Effective hole mass and band gap across a set of crystals that contain phosphorus

Using PBEsol+D3(BJ) calculations run in GPAW 26.7.0, the effective hole mass and band gap were determined for 10 crystals that contain phosphorus. The results are shown below. The crystal structures used here had been relaxed beforehand with PBE. Unlike the other columns, the mean atomic mass does not come from the calculations. It is fixed by the formula of each crystal.

```
crystal        structure  hole mass (mₑ)  mean atomic mass (u)  band gap (eV)
Al4B3P7               Cm             0.3                    26          0.731
Al2AsP                Cm             0.3                    40          1.343
AlInP2             P-4m2             0.2                    51          1.508
Al5GaAs4P2            Cm             0.2                    47          1.313
ZnGeP2             I-42d             0.2                    50          1.087
Al2Ga3As4P            Cm             0.1                    59          0.977
GaInP2             P-4m2             0.1                    62          0.717
Al2In2SbAs2P          C2             0.1                    73          0.481
ZnGeAsP       I2_12_12_1             0.1                    61          0.516
AlIn2As2P             Cm             0.1                    73          0.399
```

The band gap and the mean atomic mass broadly move in opposite directions. Where the band gap is larger, the mean atomic mass is usually lower. Comparing AlInP2 with Al4B3P7 shows a departure from the tendency: AlInP2 has the larger band gap (1.508 eV versus 0.731 eV) but the higher mean atomic mass (51 u versus 26 u). Among all entries, the largest band gap is found for AlInP2 and the smallest band gap for AlIn2As2P, with values of 1.508 eV and 0.399 eV respectively.